### Electron affinity, minimum direct gap and ionisation energy computed for sheets that contain indium

Calculated electron affinity, minimum direct gap and ionisation energy of 8 sheets that contain indium (PBEsol, VASP).

```
crystal        electron affinity (eV)  minimum direct gap (eV)  ionisation energy (eV)
InCl3                           4.171                      4.0                   8.138
InBr3                           4.248                      3.1                   7.277
InI3                            4.480                      2.0                   6.314
NaInI4                          4.783                      1.6                   6.265
In4Se5S                         5.763                      0.4                   6.164
In2SbAsTe3Se3                   4.995                      0.7                   5.417
In2PICl2                        5.091                      0.2                   5.245
InCl                            2.573                      2.6                   5.203
```

InCl3 has the largest minimum direct gap (4.0 eV), In2PICl2 the smallest minimum direct gap (0.2 eV). On the whole, the electron affinity is smaller where the minimum direct gap is larger. InCl3 is an exception: its minimum direct gap is larger than that of InCl (4.0 eV against 2.6 eV), yet its electron affinity is larger (4.171 eV against 2.573 eV).